## Mean nearest-neighbour distance, band gap, formation energy and effective electron mass of crystals that contain oxygen

We look at the mean nearest-neighbour distance, band gap, formation energy and effective electron mass of 10 crystals that contain oxygen. The numbers are calculated, not measured. The method is PBE, and the program is VASP.

```
crystal              mean nearest-neighbour distance (Å)  band gap (eV)  formation energy (eV/atom)  electron mass (mₑ)
Ag2Si2O5 (P2)                                       1.79            1.1                      -1.825                0.56
CdCo4HgO8 (F-43m)                                   1.98            0.5                      -0.932                0.80
YTaO4 (C2/m)                                        1.98            3.8                      -3.232                1.09
Ti3SnO8 (R-3)                                       2.00            1.6                      -2.500                1.56
Sc2Zn2O5 (P6_3/mmc)                                 2.01            2.5                      -2.521                0.33
TaAsO4 (Cmmm)                                       2.02            1.0                      -1.963                0.38
Zn2CdSnO4 (Pm)                                      2.06            0.3                      -1.182                0.67
ScIn3O6 (P-3m1)                                     2.14            1.1                      -1.959                0.23
LuYSc2O6 (P4/mmm)                                   2.17            2.5                      -3.005                0.55
Ca10ZnCdO12 (C2/m)                                  2.36            3.0                      -2.654                0.42
```

The largest band gap in the table is that of YTaO4. The smallest is that of Zn2CdSnO4. Look at the formation energy and the band gap side by side. Where the formation energy is higher, the band gap is mostly smaller. An exception appears with Ag2Si2O5 and TaAsO4. Of the two, Ag2Si2O5 has the higher formation energy: -1.825 eV/atom versus -1.963 eV/atom. Its band gap, however, is larger: 1.1 eV versus 1.0 eV.